**Table of Young's modulus, Poisson's ratio and formation energy for crystals of space group P31m**

For 6 crystals of space group P31m, the table gives the Young's modulus, Poisson's ratio and formation energy as calculated in the unnamed code at the r2SCAN+D3(BJ) level.

```
crystal        Young's modulus (GPa)  Poisson's ratio  formation energy (eV/atom)
In6Sb2As3P                      64.9             0.30                     -0.2923
Zn3Hg3Te2Se3S                   51.8             0.34                     -0.4567
Zn3Hg3TeSe3S2                   53.9             0.35                     -0.4973
Al3Ga2InAs6                    105.9             0.26                     -0.4992
Al3Ga2InP6                     124.2             0.27                     -0.5864
Al3Ga2InN6                     274.4             0.27                     -1.0564
```

Of all entries, In6Sb2As3P has the highest formation energy (-0.2923 eV/atom) and Al3Ga2InN6 the lowest formation energy (-1.0564 eV/atom). Compared pair by pair, the crystal whose Young's modulus is higher usually has the lower formation energy. The tendency does not hold for In6Sb2As3P and Zn3Hg3Te2Se3S. Although In6Sb2As3P has a higher Young's modulus (64.9 GPa against 51.8 GPa), its formation energy of -0.2923 eV/atom is higher than the -0.4567 eV/atom of Zn3Hg3Te2Se3S. Averaged over the 3 crystals that contain gallium, the formation energy is -0.7140 eV/atom. For the rest it is -0.4154 eV/atom. In the series Al3Ga2InN6 -1.0564 eV/atom, Al3Ga2InP6 -0.5864 eV/atom, Al3Ga2InAs6 -0.4992 eV/atom, one element moves down its group and the formation energy rises at each step.